**Tabulated band gaps of crystals of space group Imm2 that contain oxygen**

For 9 crystals of space group Imm2 that contain oxygen, the band gaps were calculated with SCAN in VASP 6.6.1. The values are collected in the following table. The structures were taken from an earlier relaxation with PBE. The mean atomic mass requires no calculation, since it is determined by the formula alone. Whether each of these crystals can actually be made is not established by such calculations. Some are known only on paper.

```
crystal        mean atomic mass (u)  band gap (eV)
BaRu2PbO6                      64.3          0.000
HfAl2PbO6                      53.6          3.457
BaSrRu2O6                      52.3          0.000
KNaLa2Ti4O12                   36.2          2.513
HfTiTaO6                       55.9          0.000
BaHfAl2O6                      46.6          4.326
Hf2TiSnPb4O12                  77.2          2.698
TiVO4                          27.1          0.000
ZrHfTiO6                       46.0          2.089
```

The values in the table reveal no clear connection between band gap and mean atomic mass. The mean band gap is 2.514 eV among the 5 crystals that contain hafnium and 0.628 eV among the others.